### The volume per atom and transverse speed of sound of crystals of space group P-6m2 from calculation

The volume per atom and transverse speed of sound reported here for 9 crystals of space group P-6m2 are calculated values. I obtained them with PBEsol, as implemented in the unnamed plane-wave code, and list them in the table.

```
crystal	volume per atom (Å³)	transverse speed of sound (km/s)
YMg	27.41	2.1
BaAlGa	28.82	2.4
HfTiGe2	17.18	2.6
Sr2NiCuAs2	21.32	2.7
TaRuGe	15.06	2.7
LaScO3	18.26	3.0
RuMoGe	14.29	3.1
ZrNbRuC	14.26	3.2
ScAlIn2O6	11.84	3.6
```

- At 28.82 Å³, the volume per atom of BaAlGa is the largest in the table. The smallest volume per atom, 11.84 Å³, belongs to ScAlIn2O6.
- I observe a general tendency for the transverse speed of sound to be lower in crystals whose volume per atom is larger, with some exceptions.
- I find a departure from this tendency in Sr2NiCuAs2 and HfTiGe2. The volume per atom is 21.32 Å³ for Sr2NiCuAs2 and 17.18 Å³ for HfTiGe2, so it is larger for Sr2NiCuAs2, yet the transverse speed of sound of Sr2NiCuAs2, 2.7 km/s, is higher than the 2.6 km/s of HfTiGe2.
- The 3 crystals that contain ruthenium have a mean volume per atom of 14.54 Å³, compared with 20.80 Å³ for the remaining ones.